The table below gathers 10 niobium vacancies and gives their maximum shift of a host atom and outward shift of the neighbours, all calculated with MACE-MPA-0 in MACE.

| crystal | crystal structure | defect | max. shift of a host atom (Å) | mean outward shift of neighbours (Å) |
|---|---|---|---|---|
| Y2TaNbO8 | C2 | Nb vacancy, cell of 47 atoms | 0.403 | 0.251 |
| HfNb3O8 | R-3m | Nb vacancy (site 2 of 2), cell of 35 atoms | 0.300 | 0.229 |
| NbVO5 | Cc | Nb vacancy, cell of 27 atoms | 0.996 | 0.200 |
| NbO2 | I4_1/a | Nb vacancy, cell of 23 atoms | 0.414 | 0.143 |
| Ta2Nb3CN4 | Cm | Nb vacancy (next to 3 C and 3 N), cell of 29 atoms | 0.212 | 0.130 |
| NbBO4 | I4_1/amd | Nb vacancy, cell of 35 atoms | 0.135 | 0.114 |
| NbN | WC type | Nb vacancy, cell of 35 atoms | 0.102 | 0.071 |
| NbMoCN | P3m1 | Nb vacancy, cell of 35 atoms | 0.082 | 0.026 |
| Nb3S4 | P6_3/m | Nb vacancy, cell of 27 atoms | 0.128 | −0.028 |
| TaNbMo2 | I4/mmm | Nb vacancy, −3% biaxial strain in the (001) plane, cell of 31 atoms | 0.092 | −0.044 |

At one end of the range stands the Nb vacancy in Y2TaNbO8, whose outward shift of the neighbours of 0.251 Å is the largest here. At the other end is the Nb vacancy in TaNbMo2, with −0.044 Å. As a rule, crystals with a larger outward shift of the neighbours here also have a larger maximum shift of a host atom, though the pattern is not without exceptions. The Nb vacancy in Y2TaNbO8 and the Nb vacancy in NbVO5 go against the tendency: the Nb vacancy in Y2TaNbO8 has the larger outward shift of the neighbours of the two (0.251 Å against 0.200 Å), while its maximum shift of a host atom is smaller (0.403 Å against 0.996 Å). Another counterexample comes from the Nb vacancy in HfNb3O8 and the Nb vacancy in NbO2. Although the Nb vacancy in HfNb3O8 has a larger outward shift of the neighbours (0.229 Å versus 0.143 Å), its maximum shift of a host atom is smaller than that of the Nb vacancy in NbO2, at 0.300 Å against 0.414 Å. The 5 crystals in the table that contain oxygen have a mean outward shift of the neighbours of 0.187 Å, compared with 0.031 Å for the rest.